Calculations with PBEsol in the unnamed code gave substitution energy, gap between filled and empty levels and maximum atomic spin moment for 7 nitrogen-doped crystals, as tabulated below.

```
crystal,crystal structure,defect,substitution energy (eV),gap between filled and empty levels (eV),max. spin moment of an atom (μB)
K3NbO8,I-42m,"N-doped, cell of 24 atoms",2.7,1.276,0.31
Mg3Zn2O5,R-3m,"N-doped, cell of 40 atoms",5.0,0.000,0.42
ZnSiO3,Imm2,"N-doped, cell of 50 atoms",4.3,0.672,0.47
ZrTiO4,Pmc2_1,"N-doped, cell of 24 atoms",5.6,0.311,0.49
Ca2GeO4,P2_1/c,"N-doped, cell of 28 atoms",5.3,0.446,0.54
Zr2HfTiO8,P2,"N-doped, cell of 48 atoms",5.6,0.626,0.54
La2O3,C2/m,"N-doped, −4.5% biaxial strain in the (11-20) plane, cell of 25 atoms",5.4,0.183,0.69
```

The table shows a tendency for substitution energy to be higher where maximum atomic spin moment is larger. Compare N-doped Ca2GeO4 and N-doped ZrTiO4: N-doped Ca2GeO4 has the larger maximum atomic spin moment (0.54 μB, 0.49 μB), yet its substitution energy of 5.3 eV is lower than that of N-doped ZrTiO4, 5.6 eV. Only neutral defects are considered. The atoms involved are exchanged with the pure elements.